## Mean nearest-neighbour distance, density and minimum direct gap across crystals of three elements

I ran r2SCAN calculations in the unnamed code for 7 crystals of three elements, and the table collects the resulting mean nearest-neighbour distance, density and minimum direct gap. The mean atomic mass is listed for reference. It is fixed by the formula rather than computed.

\begin{tabular}{lrrrr}
\hline
crystal & mean nearest-neighbour distance (Å) & density (g/cm³) & minimum direct gap (eV) & mean atomic mass (u) \\
\hline
Ga2SbAs (Pmm2) & 2.54 & 5.43 & 0.35 & 84.0 \\
AlIn2N3 (P3m1) & 2.03 & 5.97 & 0.45 & 49.8 \\
ScAlN2 (Pmmn) & 2.07 & 4.20 & 1.31 & 25.0 \\
ZnPbSe2 (Pmn2\_1) & 2.54 & 6.28 & 1.92 & 107.6 \\
ZrTiO4 (I-4m2) & 1.98 & 4.37 & 2.93 & 33.8 \\
SrZrO3 (P6\_3/mmc) & 2.18 & 5.08 & 3.91 & 45.4 \\
TiSi3O8 (P-4m2) & 1.63 & 1.94 & 4.79 & 21.7 \\
\hline
\end{tabular}

If you compare mean nearest-neighbour distances and mean atomic masses, the crystals with the larger mean nearest-neighbour distances mostly also have the higher mean atomic masses. ScAlN2 and AlIn2N3 are a case where the trend breaks. Although ScAlN2 has the larger mean nearest-neighbour distance, at 2.07 Å versus 2.03 Å, its mean atomic mass is lower, at 25.0 u versus 49.8 u.